Computed lattice parameter a and formation energy across crystals of space group Fddd

This table contains 7 crystals of space group Fddd and their lattice parameter a and formation energy, each calculated with AM05 in VASP.

| crystal | a (Å) | formation energy (eV/atom) |
|---|---|---|
| K2VAgTe4 | 6.20 | -0.53 |
| TaSi2 | 4.75 | -0.59 |
| HfSi2 | 5.00 | -0.66 |
| Al2Ru | 4.70 | -0.68 |
| ZrSi2 | 5.05 | -0.70 |
| TiSi2 | 4.75 | -0.71 |
| K2VAgSe4 | 5.89 | -0.82 |

No consistent relation between the lattice parameter a and the formation energy is apparent here. For the 4 crystals that contain silicon, the mean lattice parameter a is 4.89 Å. For the remaining crystals it is 5.60 Å.